## Crystals that contain tin, density, mean nearest-neighbour distance, formation energy and minimum direct gap from calculation

For 9 crystals that contain tin, density, mean nearest-neighbour distance, formation energy and minimum direct gap were computed at the rVV10 level using the unnamed plane-wave code and are summarized in the table.

```
crystal     structure  density (g/cm³)  mean nearest-neighbour distance (Å)  formation energy (eV/atom)  minimum direct gap (eV)
Sn3Se2S4        P-3m1              4.8                                 2.67                      −0.420                      0.8
SnS              Cmcm              4.9                                 2.63                      −0.605                      0.7
Zn3SnTeSe3         Pm              5.1                                 2.56                      −0.465                      1.2
GeSnO2             Cm              5.4                                 2.02                      −1.238                      1.8
ZrSnSe4         P-3m1              5.5                                 2.75                      −0.804                      0.8
Hf3SnS8         P-3m1              5.5                                 2.58                      −1.397                      1.6
SrSnO2           P4mm              5.6                                 2.30                      −2.108                      1.5
GeSnTe2        Pmn2_1              5.8                                 2.91                      −0.171                      0.4
SnPbO2           Pmm2              7.5                                 2.27                      −1.347                      1.8
```

Crystals with a larger minimum direct gap tend to have a lower formation energy. GeSnO2 deviates from this trend: its minimum direct gap (1.8 eV) exceeds that of SrSnO2 (1.5 eV), yet its formation energy (−1.238 eV/atom) is higher than that of SrSnO2 (−2.108 eV/atom). Mean formation energy: −1.564 eV/atom for the 3 crystals that contain oxygen, −0.644 eV/atom for the rest.